Crystals of space group P4/mmm: maximum zone-centre phonon frequency without LO shift, mean nearest-neighbour distance and formation energy

Below are maximum zone-centre phonon frequency without LO shift, mean nearest-neighbour distance and formation energy for 15 crystals of space group P4/mmm. These are calculated values, obtained with PET-MAD-S 1.6 in UPET.

```
crystal     max. phonon at Γ, no LO shift (cm⁻¹)  mean nearest-neighbour distance (Å)  formation energy (eV/atom)
CuAu                                         184                               2.6966                       −0.05
TaAl6Cu                                      359                               2.7388                       −0.15
InPt6As                                      174                               2.7922                       −0.23
NbIrRu2                                      197                               2.7353                       −0.37
Sc2AlGaSb4                                   220                               2.9051                       −0.46
ScP2S4I                                      347                               2.4210                       −0.56
Sr2PH                                        875                               2.6705                       −0.98
Mg3BN3                                      1752                               1.7526                       −1.02
Sc2PBr                                       198                               2.8944                       −1.06
TaNbN2                                       428                               2.2028                       −1.06
K2GeSnCl6                                    245                               2.8478                       −1.47
SrCaPBr                                      219                               2.9430                       −1.70
Sc3AlN4                                      757                               2.1120                       −1.95
Cs2ScAgCl6                                   360                               2.7186                       −2.05
Cs3K2Cl5                                     180                               3.4275                       −2.23
```

In most cases, the crystal with the larger mean nearest-neighbour distance has the lower maximum zone-centre phonon frequency without LO shift. An exception: K2GeSnCl6 has a larger mean nearest-neighbour distance than CuAu (2.8478 Å against 2.6966 Å), yet its maximum zone-centre phonon frequency without LO shift of 245 cm⁻¹ is higher than the 184 cm⁻¹ of CuAu.

Splitting the table, the 3 crystals that contain nitrogen average 979 cm⁻¹ in maximum zone-centre phonon frequency without LO shift. The others average 296 cm⁻¹. The mean nearest-neighbour distance is 2.6966 Å for CuAu and 2.6705 Å for Sr2PH, almost equal. The maximum zone-centre phonon frequency without LO shift, however, is 184 cm⁻¹ and 875 cm⁻¹. Of all crystals listed, Mg3BN3 has the highest maximum zone-centre phonon frequency without LO shift (1752 cm⁻¹) and InPt6As the lowest (174 cm⁻¹).